The table lists density of states near the Fermi level, change in volume per atom and distance to the site's neighbours for 6 point defects in crystals that contain sulfur. All values were calculated with vdW-DF-cx in SIESTA 5.4.2.

| crystal | crystal structure | defect | DOS within 0.4 eV of the Fermi level (states/eV per atom) | change in volume (%) | mean distance to neighbours (Å) |
|---|---|---|---|---|---|
| GaAgSO | Pmm2 | 12.5% Cl | 0.094 | 1.07 | 2.6626 |
| TaMoS4 | P-6m2 | Re-doped, cell of 24 atoms | 0.426 | -1.67 | 2.4110 |
| TaS2 | CdI2 type | 25% Bi | 0.337 | 11.87 | 2.7078 |
| NbWSe2S2 | P3m1 | 12.5% Cl | 0.298 | -0.52 | 2.5451 |
| NbSn2S6 | P-3m1 | 25% In | 0.393 | -0.77 | 2.6127 |
| Pt5Se8S2 | P-3m1 | 12.5% Sb | 0.291 | 0.83 | 2.6570 |

- The density of states near the Fermi level is highest for Re-doped TaMoS4 (0.426 states/eV per atom) and lowest for GaAgSO with 12.5% Cl (0.094 states/eV per atom).
- In general, the larger the change in volume per atom, the lower the density of states near the Fermi level.
- Not every pair fits. For TaS2 with 25% Bi the change in volume per atom is 11.87 %, for Pt5Se8S2 with 12.5% Sb it is 0.83 %, so TaS2 with 25% Bi has the larger change in volume per atom. Its density of states near the Fermi level, 0.337 states/eV per atom, is still higher than that of Pt5Se8S2 with 12.5% Sb, 0.291 states/eV per atom.